Computed maximum atomic spin moment, density of states near the Fermi level and degree of spin polarisation near the Fermi level across crystals of space group P4/mmm that contain platinum

For 17 crystals of space group P4/mmm that contain platinum, the maximum atomic spin moment, density of states near the Fermi level and degree of spin polarisation near the Fermi level were calculated with PBEsol using VASP 6.6.1, and the results are collected in the following table.

| crystal | max. spin moment of an atom (μB) | DOS within 0.2 eV of the Fermi level (states/eV per atom) | degree of spin polarisation (%) |
|---|---|---|---|
| Mn6NiPt | 1.300 | 1.26 | 9 |
| Fe6PtGe | 2.284 | 0.82 | 10 |
| MnPd6Pt | 3.815 | 1.50 | 13 |
| Fe6CuPt | 2.481 | 1.19 | 28 |
| Co2PtSi3 | 0.370 | 0.75 | 41 |
| Mn5Ni4Pt | 3.590 | 0.68 | 46 |
| TiAgPt2 | 0.487 | 1.06 | 46 |
| FeNi3Pt2 | 2.742 | 1.29 | 53 |
| AlNi6Pt | 0.330 | 1.42 | 54 |
| Fe5Co3Pt2 | 2.941 | 0.79 | 56 |
| FeCuPt2 | 3.136 | 0.76 | 60 |
| Fe6AuPt | 2.625 | 1.00 | 61 |
| Fe6AgPt | 2.621 | 1.05 | 61 |
| FeNi6Pt | 2.808 | 1.25 | 62 |
| CoNi2Cu4Pt | 1.634 | 1.25 | 64 |
| Fe3NiPt2 | 2.955 | 1.02 | 68 |
| Co6PdPt | 1.764 | 1.16 | 72 |

As far as this table shows, the density of states near the Fermi level cannot be told from the maximum atomic spin moment.